Table of Young's modulus, band gap and minimum optical phonon frequency for crystals of space group P-4m2 that contain phosphorus

Using VASP 6.6.1 at the PBEsol level, the Young's modulus, band gap and minimum optical phonon frequency were obtained for 8 crystals of space group P-4m2 that contain phosphorus. They are listed below.

| crystal | Young's modulus (GPa) | band gap (eV) | min. optical phonon at Γ (cm⁻¹) |
|---|---|---|---|
| In3AuP2Te2 | 54.36 | 0.0 | 16.8 |
| In6SbAs2P3 | 70.03 | 0.0 | 34.8 |
| In3AgP2Te2 | 52.88 | 0.0 | 26.1 |
| In3CuP2Te2 | 65.82 | 0.0 | 42.3 |
| InB3P4 | 203.73 | 0.0 | 67.7 |
| In4SbAsP2 | 67.58 | 0.0 | 37.9 |
| Ga3CuP2Te2 | 91.24 | 0.3 | 50.0 |
| Ga2PN | 167.28 | 0.0 | 126.3 |

Ga2PN has the highest minimum optical phonon frequency in the table (126.3 cm⁻¹) and In3AuP2Te2 the lowest (16.8 cm⁻¹). Crystals with a higher Young's modulus mostly have a higher minimum optical phonon frequency as well. In6SbAs2P3 and In3CuP2Te2 go against this: In6SbAs2P3 has the higher Young's modulus (70.03 GPa against 65.82 GPa), yet its minimum optical phonon frequency is lower (34.8 cm⁻¹ against 42.3 cm⁻¹). The minimum optical phonon frequency decreases steadily down the group in In3CuP2Te2 42.3 cm⁻¹, In3AgP2Te2 26.1 cm⁻¹, In3AuP2Te2 16.8 cm⁻¹.